## The formation energy, mean nearest-neighbour distance and band gap of crystals of four elements

Calculated formation energy, mean nearest-neighbour distance and band gap are given for 10 crystals of four elements. The calculations were done with r2SCAN in VASP 6.6.1. It cannot be concluded from calculations of this kind that every crystal listed can be made. Some of them exist only on paper.

| crystal | formation energy (eV/atom) | mean nearest-neighbour distance (Å) | band gap (eV) |
|---|---|---|---|
| Sr2ZrHfO6 (I4/m) | -3.690 | 2.18 | 4.39 |
| SrLaCuO4 (Cmmm) | -2.523 | 2.11 | 0.00 |
| LiYCu2P2 (P-3m1) | -0.921 | 2.46 | 0.00 |
| Zn3PbTe2Se2 (Pm) | -0.556 | 2.58 | 0.86 |
| Zr2TiNbSi8 (Amm2) | -0.553 | 2.53 | 0.00 |
| Zr2TiTaSi4 (Pmm2) | -0.490 | 2.62 | 0.00 |
| HfTi3Si2Ge2 (Pmmm) | -0.462 | 2.63 | 0.00 |
| Ta3Nb3GaPt (R-3) | -0.329 | 2.63 | 0.00 |
| Ta4V6GaSi (P-3m1) | -0.285 | 2.58 | 0.00 |
| SnBiSbTe4 (I-4m2) | -0.101 | 3.11 | 0.00 |

- Of all entries, the formation energy of SnBiSbTe4 is highest (-0.101 eV/atom). That of Sr2ZrHfO6 is lowest (-3.690 eV/atom).
- Crystals with a higher formation energy mostly have a larger mean nearest-neighbour distance as well. This is a tendency, not a strict rule.
- Against this tendency, the mean nearest-neighbour distance of Ta4V6GaSi (2.58 Å) is smaller than that of HfTi3Si2Ge2 (2.63 Å), although Ta4V6GaSi has a higher formation energy (-0.285 eV/atom against -0.462 eV/atom).